A table of band gap and density for crystals of three elements

For 9 crystals of three elements, we calculate the band gap and density with r2SCAN, running the calculations in the unnamed code, and collect the results in the table below. We take the mean atomic mass straight from each formula rather than from the calculations.

| crystal | structure | band gap (eV) | density (g/cm³) | mean atomic mass (u) |
|---|---|---|---|---|
| Si3GeO8 | P1 | 5.8 | 2.25 | 24 |
| MgZnSn | half-Heusler | 0.0 | 5.34 | 69 |
| AlIn2P3 | Imm2 | 1.8 | 4.06 | 58 |
| Ca3SiSe | P3m1 | 1.1 | 2.63 | 45 |
| Ta3VN4 | P-6m2 | 0.0 | 13.14 | 81 |
| Sr4TeS3 | Pm-3m | 2.6 | 3.93 | 72 |
| Co2As2O7 | C2/m | 1.5 | 4.82 | 35 |
| FeCoSi4 | P4/mmm | 0.0 | 4.98 | 38 |
| TiTa2Ru3 | P4/mmm | 0.0 | 12.93 | 119 |

Crystals with a higher density mostly have a smaller band gap. The trend does not hold for AlIn2P3 and Ca3SiSe. The density of AlIn2P3 (4.06 g/cm³) exceeds that of Ca3SiSe (2.63 g/cm³), while the band gap of AlIn2P3 (1.8 eV) is larger than the 1.1 eV of Ca3SiSe.